### Calculated densities of crystals of space group P4/mmm that contain fluorine

We report the densities of 9 crystals of space group P4/mmm that contain fluorine, calculated at the MACE-MPA-0 level with MACE. Values of the mean atomic mass are derived from the formula rather than from the calculations.

```
crystal   mean atomic mass (u)  density (g/cm³)
NbTeF2                    64.6              4.7
K2WCl2F4                  45.4              3.5
BaCaF4                    42.2              4.0
CsLiZnF4                  40.2              3.9
Al2InF9                   28.3              3.2
Na2ClF                    25.1              2.2
CaMgF4                    23.4              3.2
Li2ClF                    17.1              2.1
Na4H3F                    14.2              1.7
```

- Across the table, the density spans from 1.7 g/cm³ in Na4H3F up to 4.7 g/cm³ in NbTeF2.
- A higher mean atomic mass is, for the most part, accompanied by a higher density.
- K2WCl2F4 and BaCaF4 run counter to this tendency. The mean atomic mass of K2WCl2F4 (45.4 u) exceeds that of BaCaF4 (42.2 u), whereas the density of K2WCl2F4 (3.5 g/cm³) is lower than that of BaCaF4 (4.0 g/cm³).
- The lower density of K2WCl2F4 relative to BaCaF4, despite its heavier atoms, arises entirely from its larger volume per atom (21.76 Å³ against 17.34 Å³).
- The 3 crystals that contain chlorine have a mean density of 2.6 g/cm³, compared with 3.5 g/cm³ for the remainder.